## Calculated density and volume per atom across crystals that contain antimony

Calculations with PET-OMat-S in UPET supply the density and volume per atom of the 12 crystals that contain antimony gathered in the following table.

| crystal | structure | density (g/cm³) | volume per atom (Å³) |
|---|---|---|---|
| YCd4SbO4 | P4/mmm | 6.49 | 18.53 |
| Al4InSb5 | Cm | 4.40 | 31.36 |
| Ni6SbSe2 | I4mm | 8.23 | 14.17 |
| Ba2NaLiSb2 | P-62m | 4.41 | 34.43 |
| Mg4In8SbAs3 | Cm | 5.42 | 26.07 |
| Al4B4Sb5As3 | P3m1 | 4.70 | 21.77 |
| Al3Ga3Sb4As2 | Pmm2 | 4.60 | 27.91 |
| Ga4InSb5 | I-4m2 | 5.32 | 31.27 |
| Tl3SbBr6 | Fm-3m | 4.87 | 41.38 |
| HfNi2Sb | P6_3/mmc | 10.92 | 15.87 |
| Al4Sb3P | P-43m | 3.79 | 27.61 |
| FeSbO3 | P4mm | 5.57 | 13.46 |

With 10.92 g/cm³, HfNi2Sb has the highest density in the table, and Al4Sb3P has the lowest, at 3.79 g/cm³. In general, a higher density goes with a smaller volume per atom, though not in every case. For Tl3SbBr6, the density of 4.87 g/cm³ exceeds the 3.79 g/cm³ of Al4Sb3P, yet its volume per atom is larger, 41.38 Å³ against 27.61 Å³, contrary to the trend. Compared with Al4Sb3P, Tl3SbBr6 has the larger volume per atom, yet its mean atomic mass of 121 u, against 63 u, is enough to make it the denser of the two. Among the 4 crystals that contain aluminium, the mean density is 4.37 g/cm³, compared with 6.40 g/cm³ for the remaining ones.